**Films with (110) faces that contain nitrogen and their surface energy, minimum direct gap and ionisation energy**

The table lists the surface energy, minimum direct gap and ionisation energy of 14 films with (110) faces that contain nitrogen. All values were calculated with PBEsol in GPAW 26.7.0.

```
crystal       crystal structure    film  surface energy (J/m²)  minimum direct gap (eV)  ionisation energy (eV)
InN(110)            zinc blende   5.3 Å                   1.51                    0.751                     5.2
Ca3BN3(110)              P4/mmm  10.0 Å                   0.66                    0.761                     2.8
ZrNF(110)          half-Heusler   5.5 Å                   1.23                    2.617                     4.9
H4BrN(110)                P-43m  11.2 Å                   0.19                    3.830                     5.6
MgSiN2(110)               I-42d   8.1 Å                   2.20                    2.690                     5.3
Sc2InN3(110)             I4/mmm   6.8 Å                   1.15                    1.305                     4.1
Ti2N2O(110)              Cmc2_1  10.3 Å                   1.21                    2.267                     4.7
LaVN2F2(110)               Imma  10.7 Å                   0.60                    1.470                     5.5
NaNO2(110)                 Imm2  11.9 Å                   0.12                    2.478                     5.7
Ge2N2O(110)              Cmc2_1  19.7 Å                   1.41                    2.194                     6.6
YScInN3(110)               I4mm   9.3 Å                   0.98                    0.890                     3.7
Ca2ZnN2(110)             I4/mmm  10.0 Å                   0.66                    1.083                     3.6
YN(110)               rock salt   3.4 Å                   1.77                    0.848                     2.7
CdCN2(110)                I-42d   6.9 Å                   0.28                    2.966                     6.0
```

The minimum direct gap ranges from 0.751 eV for InN(110) to 3.830 eV for H4BrN(110). Crystals with a larger minimum direct gap mostly have a higher ionisation energy as well. The tendency does not hold for MgSiN2(110) and Ge2N2O(110). The minimum direct gap of MgSiN2(110) is 2.690 eV, that of Ge2N2O(110) is 2.194 eV. The ionisation energy of MgSiN2(110) is 5.3 eV, that of Ge2N2O(110) is 6.6 eV, so it is lower for MgSiN2(110). Compare Ca2ZnN2(110) with InN(110). The minimum direct gap is 1.083 eV for Ca2ZnN2(110) and 0.751 eV for InN(110). Ca2ZnN2(110) thus has the larger minimum direct gap. Its ionisation energy is nevertheless lower, with 3.6 eV versus 5.2 eV. This is another exception.